### Calculated formation energy, Poisson's ratio, transverse speed of sound and bulk modulus for crystals of space group Cm

We look at 15 crystals of space group Cm in this table. The formation energy, Poisson's ratio, transverse speed of sound and bulk modulus were calculated with PBEsol, using the unnamed code.

```json
[
  {"crystal": "NbW2CN2", "formation energy (eV/atom)": -0.6678, "Poisson's ratio": 0.233, "transverse speed of sound (km/s)": 4.3, "bulk modulus (GPa)": 385.08},
  {"crystal": "Al5GaAs3P3", "formation energy (eV/atom)": -0.4716, "Poisson's ratio": 0.267, "transverse speed of sound (km/s)": 3.6, "bulk modulus (GPa)": 78.65},
  {"crystal": "AlGaIn2P4", "formation energy (eV/atom)": -0.3348, "Poisson's ratio": 0.278, "transverse speed of sound (km/s)": 3.1, "bulk modulus (GPa)": 75.66},
  {"crystal": "Na4Mg4SbP3", "formation energy (eV/atom)": -0.3970, "Poisson's ratio": 0.247, "transverse speed of sound (km/s)": 2.7, "bulk modulus (GPa)": 25.78},
  {"crystal": "Zn3Ga3Sb2AsS3", "formation energy (eV/atom)": -0.4130, "Poisson's ratio": 0.271, "transverse speed of sound (km/s)": 2.6, "bulk modulus (GPa)": 62.37},
  {"crystal": "CaMg2ZnCd2O6", "formation energy (eV/atom)": -1.9206, "Poisson's ratio": 0.383, "transverse speed of sound (km/s)": 2.4, "bulk modulus (GPa)": 107.65},
  {"crystal": "MgCu2SiSe3S", "formation energy (eV/atom)": -0.5736, "Poisson's ratio": 0.341, "transverse speed of sound (km/s)": 2.4, "bulk modulus (GPa)": 71.60},
  {"crystal": "Ga2In2Sb3As", "formation energy (eV/atom)": -0.1172, "Poisson's ratio": 0.278, "transverse speed of sound (km/s)": 2.1, "bulk modulus (GPa)": 49.71},
  {"crystal": "Ga3In3Sb5As", "formation energy (eV/atom)": -0.1054, "Poisson's ratio": 0.279, "transverse speed of sound (km/s)": 2.1, "bulk modulus (GPa)": 48.45},
  {"crystal": "GaIn4Sb3As2", "formation energy (eV/atom)": -0.1076, "Poisson's ratio": 0.289, "transverse speed of sound (km/s)": 2.1, "bulk modulus (GPa)": 48.39},
  {"crystal": "MgZn2Te2Se", "formation energy (eV/atom)": -0.6084, "Poisson's ratio": 0.325, "transverse speed of sound (km/s)": 2.0, "bulk modulus (GPa)": 47.38},
  {"crystal": "MgCd2Hg3S6", "formation energy (eV/atom)": -0.5472, "Poisson's ratio": 0.373, "transverse speed of sound (km/s)": 1.7, "bulk modulus (GPa)": 59.98},
  {"crystal": "CuAg2SeC3S2N3", "formation energy (eV/atom)": 0.2785, "Poisson's ratio": 0.387, "transverse speed of sound (km/s)": 1.7, "bulk modulus (GPa)": 37.93},
  {"crystal": "CaMg3Se4", "formation energy (eV/atom)": -1.3251, "Poisson's ratio": 0.411, "transverse speed of sound (km/s)": 1.5, "bulk modulus (GPa)": 39.13},
  {"crystal": "Hg2SeS", "formation energy (eV/atom)": -0.1953, "Poisson's ratio": 0.378, "transverse speed of sound (km/s)": 1.4, "bulk modulus (GPa)": 54.59}
]
```

Of all crystals here, CaMg3Se4 has the highest Poisson's ratio: 0.411. NbW2CN2 has the lowest Poisson's ratio: 0.233. Crystals with a higher Poisson's ratio tend to have a lower transverse speed of sound.

Take CaMg2ZnCd2O6 and MgZn2Te2Se. The Poisson's ratio of CaMg2ZnCd2O6 is higher, 0.383 against 0.325. But its transverse speed of sound is higher, 2.4 km/s against 2.0 km/s. Compare MgCu2SiSe3S with Ga2In2Sb3As as well. For MgCu2SiSe3S, the Poisson's ratio is higher: 0.341 against 0.278. The transverse speed of sound of MgCu2SiSe3S is higher all the same, with 2.4 km/s against 2.1 km/s. The 5 crystals that contain selenium have a mean Poisson's ratio of 0.368. For the others the mean is 0.290.